For 9 crystals that contain oxygen, the Poisson's ratio, elastic constant C12 and elastic constant C44 have been calculated with SevenNet-l3i5, using SevenNet. The results are collected in the table below.

| crystal | Poisson's ratio | C12 (GPa) | C44 (GPa) |
|---|---|---|---|
| Sr2CdReO6 (Fm-3m) | 0.4340 | 86.34 | 5.0 |
| Ca3HgO4 (P4/mmm) | 0.2752 | 64.66 | 54.0 |
| CdCuO2 (P4/mmm) | 0.3457 | 164.09 | 18.9 |
| Ca2MgTeO6 (Fm-3m) | 0.2419 | 68.88 | 74.5 |
| CaHf2SnO6 (P4/mmm) | 0.2910 | 82.03 | 58.9 |
| Sr3HfTi2O9 (P-3m1) | 0.2552 | 100.08 | 101.4 |
| MnCdO2 (R-3m) | 0.3328 | 84.76 | 42.4 |
| YNbGe2O8 (I-4) | 0.3449 | 157.62 | 44.1 |
| CdPbO3 (R32) | 0.3541 | 110.30 | 36.0 |

The highest Poisson's ratio in the table belongs to Sr2CdReO6 (0.4340), the lowest to Ca2MgTeO6 (0.2419). A higher Poisson's ratio is, for the most part, accompanied by a lower elastic constant C44. CaHf2SnO6 and Ca3HgO4 form an exception: the higher Poisson's ratio belongs to CaHf2SnO6 (0.2910, compared with 0.2752), whereas its elastic constant C44 (58.9 GPa) is higher than that of Ca3HgO4 (54.0 GPa). A distinction can be drawn between the 4 crystals that contain cadmium, with a mean Poisson's ratio of 0.3667, and the rest, with 0.2816.

Calculations of this type do not indicate whether each of these crystals can be synthesised. Some are known only on paper.